**Crystals of space group P4mm that contain sulfur: formation energies**

Using r2SCAN in GPAW, we calculated the formation energies of 11 crystals of space group P4mm that contain sulfur, and the results are listed below. The mean atomic mass is not a calculated result. It follows directly from the formula.

```
crystal	mean atomic mass (u)	formation energy (eV/atom)
Ba3ZrTi2S9	59	-1.9772
Ba2TiSnS6	63	-1.5319
Rb2Li2SeS	49	-1.3877
SrHfSb2S2	96	-1.1661
Cd3Pb3Se4S2	112	-0.6294
HfPbSb2S2	116	-0.6255
ZnPbS2	84	-0.4891
Hg3Pb3Se4S2	134	-0.3793
Be3Pb3Se4S2	86	-0.3775
Cu3S2	51	-0.1788
WMoS6	59	-0.1784
```

Of all entries, WMoS6 has the highest formation energy at -0.1784 eV/atom, and Ba3ZrTi2S9 has the lowest formation energy at -1.9772 eV/atom. No clear pattern connects mean atomic mass with formation energy across the table. The 5 crystals that contain lead have a mean formation energy of -0.5002 eV/atom. The rest average -1.0700 eV/atom.